Here we turn to 9 point defects in crystals that contain boron. Their substitution energy and density of states near the Fermi level, as listed in the table, come from calculations with PBE performed in SIESTA.

| crystal | crystal structure | defect | substitution energy (eV) | DOS within 0.4 eV of the Fermi level (states/eV per atom) |
|---|---|---|---|---|
| Ga2InBP4 | P3m1 | Sn-doped, cell of 32 atoms | 0.6 | 0.1 |
| TaB2 | P6/mmm | Nb-doped, +0.75% biaxial strain in the (0001) plane, cell of 24 atoms | -0.3 | 0.3 |
| AlB4Sb5 | R3m | Se-doped, cell of 30 atoms | 1.2 | 0.2 |
| ScNbB4 | Pmmm | C-doped, cell of 24 atoms | 1.5 | 0.2 |
| LaB4C2 | Amm2 | N-doped, cell of 28 atoms | -1.3 | 0.2 |
| LiGeB4 | Pmmm | Pb-doped, cell of 24 atoms | 2.2 | 0.3 |
| W2B | I4/mcm | Ti-doped, −2% biaxial strain in the (001) plane, cell of 24 atoms | -1.2 | 0.5 |
| MoB2 | P6_3/mmc | S-doped, cell of 48 atoms | 6.2 | 0.3 |
| Mn2AlB2 | Cmmm | Mo-doped, cell of 25 atoms | 0.5 | 0.6 |

The substitution energy gives little indication of the density of states near the Fermi level here. The substitution energy ranges from -1.3 eV for N-doped LaB4C2 to 6.2 eV for S-doped MoB2. The defects are neutral, and their energies refer to atoms exchanged with the pure elements.